Using r2SCAN+D3(BJ) as implemented in the unnamed code, we computed the layer spacing and energy above the bulk of 6 sheets that contain magnesium. The table below summarizes these values.

```
crystal	form	layer spacing (Å)	energy above the bulk (J/m²)
MgSn2O3	2 layers	4.869	0.335
MgAl2H8	3 layers	5.723	0.403
MgMn2O8	2 layers	5.770	0.333
MgSn5O6	2 layers	4.850	0.458
MgPSe3	3 layers	6.712	0.298
MgI2	2 layers	6.907	0.194
```

- The values of the energy above the bulk span from 0.194 J/m², found for MgI2, to 0.458 J/m², found for MgSn5O6.
- As a rule, though not without exceptions, a larger layer spacing goes along with a lower energy above the bulk in this set.
- An exception is MgAl2H8: its layer spacing is larger than that of MgSn2O3 (5.723 Å against 4.869 Å), yet its energy above the bulk is higher (0.403 J/m² against 0.335 J/m²).
- Of the entries, 3 crystals contain oxygen, and their mean energy above the bulk is 0.375 J/m², whereas the remaining crystals average 0.298 J/m².
- With an almost equal layer spacing, 4.869 Å for MgSn2O3 and 4.850 Å for MgSn5O6, the two crystals still differ clearly in their energy above the bulk: 0.335 J/m² against 0.458 J/m².